We calculated the minimum optical phonon frequencies of 11 crystals that contain gold with EAM, using LAMMPS 22 Jul 2025, and collected the results in this table. The mean atomic mass isn't a calculated result. It follows directly from the formula.

```
crystal             mean atomic mass (u)  min. optical phonon at Γ (cm⁻¹)
AuPt (R-3m)                        196.0                               58
Al3Au (Cu3Au type)                  69.5                              118
Ni2AgAu (P2/m)                     105.6                               46
Ag7Au (Pmm2)                       119.0                               47
Co5Ag6Au (P3m1)                     94.9                               23
CuAgAu2 (Heusler)                  141.3                               92
AgAu4 (C2/m)                       179.2                               59
Ag3Au (Cmmm)                       130.1                               62
Mg3Au8Pd (P-4m2)                   146.3                               19
Cu2Au (CdI2 type)                  108.0                               78
AuPd2 (CdI2 type)                  136.6                               59
```

The mean atomic mass doesn't follow the minimum optical phonon frequency in any obvious pattern across this table. At 118 cm⁻¹, the minimum optical phonon frequency of Al3Au is the highest minimum optical phonon frequency here. The lowest minimum optical phonon frequency is that of Mg3Au8Pd, at 19 cm⁻¹. Although the minimum optical phonon frequency of AuPt (58 cm⁻¹) is close to that of AuPd2 (59 cm⁻¹), the mean atomic mass is quite different: 196.0 u for AuPt and 136.6 u for AuPd2.